### Values of bulk modulus, shear modulus and formation energy in a set of crystals that contain tin

For 9 crystals that contain tin, the bulk modulus, shear modulus and formation energy were calculated with LDA using SIESTA 5.4.2, and the results are collected below.

```
crystal    structure  bulk modulus (GPa)  shear modulus (GPa)  formation energy (eV/atom)
Tl4SnS4        P-43m               39.68                  6.7                       −0.41
SnSe            Pnma               40.75                 22.9                       −0.48
ZrSnSe4         P2/m               46.39                 19.7                       −0.83
SiGe4Sn3       P-43m               59.99                 37.4                        0.05
TiSnF6         Fm-3m               66.86                 15.6                       −3.23
SnSiO4         F-43m              107.85                 17.7                       −2.03
CuAg2Sn         Pmm2              120.72                 35.5                        0.05
CoSn          P6/mmm              155.67                 83.8                       −0.12
Ni3Sn     Cu3Au type              214.17                 96.0                       −0.18
```

Across the table, a higher formation energy and a higher shear modulus generally occur together. CuAg2Sn runs against this trend: its formation energy is higher than that of Ni3Sn (0.05 eV/atom against −0.18 eV/atom), yet its shear modulus is lower (35.5 GPa against 96.0 GPa).